The band gaps tabulated here were calculated for 17 crystals that contain cadmium. The calculations used PBEsol and were run in GPAW 26.7.0. Each structure had already been relaxed with PBE, and these calculations were performed on the resulting geometries. Mean atomic masses are included for reference. They are fixed by the composition and do not come from the calculations.

```json
[
  {"crystal": "ZrHfCd2O6", "structure": "R3", "mean atomic mass (u)": 59.05, "band gap (eV)": 2.228},
  {"crystal": "MgCd3Te2S2", "structure": "P3m1", "mean atomic mass (u)": 85.11, "band gap (eV)": 0.154},
  {"crystal": "MgCd2Se3", "structure": "P3m1", "mean atomic mass (u)": 81.01, "band gap (eV)": 0.831},
  {"crystal": "CdHg3Te2SeS", "structure": "Cm", "mean atomic mass (u)": 135.05, "band gap (eV)": 0.000},
  {"crystal": "CdHg3Te2Se2", "structure": "Cmm2", "mean atomic mass (u)": 140.92, "band gap (eV)": 0.000},
  {"crystal": "ZnCd5Se6", "structure": "R3", "mean atomic mass (u)": 91.77, "band gap (eV)": 0.476},
  {"crystal": "Zn7CdS8", "structure": "P3m1", "mean atomic mass (u)": 51.66, "band gap (eV)": 1.422},
  {"crystal": "Lu2ScCd9", "structure": "P-3m1", "mean atomic mass (u)": 117.22, "band gap (eV)": 0.000},
  {"crystal": "Cr2CdSe4", "structure": "spinel", "mean atomic mass (u)": 76.04, "band gap (eV)": 0.290},
  {"crystal": "Be2CdHgTe4", "structure": "P3m1", "mean atomic mass (u)": 105.18, "band gap (eV)": 0.664},
  {"crystal": "Cd3Te2S", "structure": "P-3m1", "mean atomic mass (u)": 104.08, "band gap (eV)": 0.000},
  {"crystal": "Zn2CdS3", "structure": "R3", "mean atomic mass (u)": 56.56, "band gap (eV)": 1.423},
  {"crystal": "Cs2CdFeSi6N6", "structure": "Fm-3m", "mean atomic mass (u)": 42.91, "band gap (eV)": 1.730},
  {"crystal": "Al2CdSe4", "structure": "spinel", "mean atomic mass (u)": 68.89, "band gap (eV)": 1.167},
  {"crystal": "MgCd2Ag3", "structure": "P-3m1", "mean atomic mass (u)": 95.46, "band gap (eV)": 0.000},
  {"crystal": "ZnCr4CdS8", "structure": "F-43m", "mean atomic mass (u)": 45.88, "band gap (eV)": 0.193},
  {"crystal": "CdS", "structure": "rock salt", "mean atomic mass (u)": 72.23, "band gap (eV)": 0.163}
]
```

If the table is divided according to whether the crystals contain tellurium, the 5 that do have a mean band gap of 0.164 eV and the rest 0.827 eV. Taken as a whole, the table suggests that a lower mean atomic mass usually accompanies a larger band gap. MgCd2Se3 and ZnCr4CdS8 illustrate an exception: the band gap of MgCd2Se3 (0.831 eV) is larger than that of ZnCr4CdS8 (0.193 eV), but the mean atomic mass of MgCd2Se3 (81.01 u) is higher than that of ZnCr4CdS8 (45.88 u).

Calculated band gaps from PBEsol generally fall short of measured ones.